We begin with a table of 11 crystals that contain tantalum and their densities of states near the Fermi level. The values come from calculations with MS2, carried out in VASP 6.6.1. Before these calculations, the structures had been relaxed with another method, PBEsol. The column with the mean atomic mass is not calculated. Its values follow from the formula of each crystal.

| crystal | structure | mean atomic mass (u) | DOS within 0.2 eV of the Fermi level (states/eV per atom) |
|---|---|---|---|
| TaGe2 | P6_222 | 109 | 0.383 |
| TaWMo3As5 | P3m1 | 103 | 0.428 |
| TaW3CN3 | Cm | 98 | 0.489 |
| Ta4GeSnC4 | P3m1 | 96 | 0.280 |
| Hf4TaC5 | I4/mmm | 95 | 0.175 |
| TaSiGe | P4/nmm | 94 | 0.403 |
| TaWMo3P5 | P3m1 | 81 | 0.375 |
| Zr4TaC5 | I4/mmm | 61 | 0.186 |
| TiTaGe2O6 | Fm-3m | 47 | 0.427 |
| TaV4C5 | I4/mmm | 44 | 0.512 |
| CaTaB4C4 | P4/m | 31 | 0.145 |

The density of states near the Fermi level ranges from 0.145 states/eV per atom for CaTaB4C4 to 0.512 states/eV per atom for TaV4C5. For these crystals the density of states near the Fermi level does not follow the mean atomic mass in any clear way. The 3 crystals that contain tungsten have a mean density of states near the Fermi level of 0.431 states/eV per atom, while the others average 0.314 states/eV per atom. A similar mean atomic mass does not mean a similar density of states near the Fermi level. Hf4TaC5 (95 u) and TaSiGe (94 u) show this, with densities of states near the Fermi level of 0.175 states/eV per atom and 0.403 states/eV per atom.